## Table of formation energy, lattice parameter a and band gap for a set of crystals of space group F-43m

The following table gives calculated values for 13 crystals of space group F-43m. The formation energy, lattice parameter a and band gap were computed with TM, and all runs were performed with VASP 6.6.1.

| crystal | formation energy (eV/atom) | a (Å) | band gap (eV) |
|---|---|---|---|
| Fe2CoSn | -0.09 | 5.907 | 0.0 |
| Fe2NiSn | -0.12 | 5.944 | 0.0 |
| Fe2RuSn | -0.06 | 6.070 | 0.0 |
| Fe2IrSn | -0.10 | 6.106 | 0.0 |
| TiZnGaIr | -0.55 | 6.109 | 0.4 |
| Fe2PtSn | -0.17 | 6.167 | 0.0 |
| MgTiGaIr | -0.58 | 6.186 | 1.1 |
| MgZrAlIr | -0.62 | 6.398 | 1.0 |
| MgZrInIr | -0.51 | 6.569 | 0.8 |
| SrTiGaIr | -0.10 | 6.577 | 0.5 |
| MgZrTlIr | -0.28 | 6.612 | 0.7 |
| TaNbCo4 | -0.18 | 6.662 | 0.0 |
| BaTiGaIr | 0.13 | 6.721 | 0.0 |

On the whole, band gap and formation energy move in opposite directions across the table, although individual crystals depart from this. SrTiGaIr and TaNbCo4 form an exception: the larger band gap belongs to SrTiGaIr (0.5 eV, compared with 0.0 eV), whereas its formation energy (-0.10 eV/atom) is higher than that of TaNbCo4 (-0.18 eV/atom). Another exception concerns MgZrTlIr and TiZnGaIr. With a band gap of 0.7 eV, MgZrTlIr exceeds TiZnGaIr (0.4 eV) in this respect, but its formation energy (-0.28 eV/atom) is higher than that of TiZnGaIr (-0.55 eV/atom). Taking separately the 4 crystals that contain magnesium, one obtains a mean formation energy of -0.50 eV/atom. The other crystals give a mean of -0.14 eV/atom. At the upper end of the range, BaTiGaIr reaches a formation energy of 0.13 eV/atom. At the lower end stands MgZrAlIr, with -0.62 eV/atom.